For 10 crystals of space group P4/mmm, the table reports volume per atom and maximum atomic spin moment as obtained from calculations with PBE. These calculations were carried out in VASP 6.6.1.

```
crystal    volume per atom (Å³)  max. spin moment of an atom (μB)
Cr4InAg5                   17.8                               3.7
K2ReCl2F4                  22.4                               3.0
Ba2FeNiO6                  12.6                               2.8
Ba2MnSnO6                  13.5                               2.8
Fe6NiPt                    12.4                               2.8
Ba2HfMnO6                  13.5                               2.8
FeCo2SnC                   11.4                               1.3
Ni2CuIr                    12.2                               0.5
Co2RhW                     12.6                               0.4
AlNi6Ge                    11.4                               0.2
```

Across the table, the maximum atomic spin moment is largest for Cr4InAg5 and smallest for AlNi6Ge. The two values are 3.7 μB and 0.2 μB. The data show a tendency for the maximum atomic spin moment and the volume per atom to move together. A crystal with a larger maximum atomic spin moment mostly has a larger volume per atom. A counterexample is found in FeCo2SnC and Co2RhW. With 1.3 μB against 0.4 μB, FeCo2SnC has the larger maximum atomic spin moment. With 11.4 Å³ against 12.6 Å³, its volume per atom is still smaller than that of Co2RhW.